### Band gaps of crystals of space group P-3m1 that contain bismuth

The table below lists the band gaps of 13 crystals of space group P-3m1 that contain bismuth, which I calculated with r2SCAN in VASP 6.6.1. Structural relaxation was done separately, with PBEsol, before the calculations reported here. Mean atomic mass is fixed by the formula, so it is not a result of these calculations.

\begin{tabular}{lrr}
\hline
crystal & band gap (eV) & mean atomic mass (u) \\
\hline
YIn2BiO6 & 1.640 & 62.4 \\
Ga2InBiO6 & 1.309 & 55.9 \\
SrMg2Bi2 & 1.153 & 110.8 \\
Cs3Bi2Br9 & 2.802 & 109.7 \\
Ca3Bi2 & 0.694 & 107.6 \\
CrFeBi2 & 0.000 & 131.5 \\
Ga2InBi3 & 0.000 & 146.9 \\
Au3Bi2 & 0.000 & 201.8 \\
CaPb2Bi2 & 0.000 & 174.5 \\
LaIn2BiO6 & 1.833 & 67.4 \\
InTl2Bi3 & 0.000 & 191.8 \\
ScIn2BiO6 & 1.557 & 58.0 \\
Ni4Bi3Sb & 0.000 & 122.9 \\
\hline
\end{tabular}

Band gap and mean atomic mass broadly move in opposite directions. Most crystals with a larger band gap have a lower mean atomic mass. An example against the trend: Cs3Bi2Br9 has a larger band gap than Ga2InBiO6, 2.802 eV compared with 1.309 eV, and still a higher mean atomic mass, 109.7 u compared with 55.9 u. I split the table into the 4 crystals that contain oxygen and the remainder. The mean band gap is 1.585 eV in the first group and 0.517 eV in the second. In ScIn2BiO6 1.557 eV, YIn2BiO6 1.640 eV, LaIn2BiO6 1.833 eV, where a single element is replaced by the next one down its group each time, the band gap increases throughout.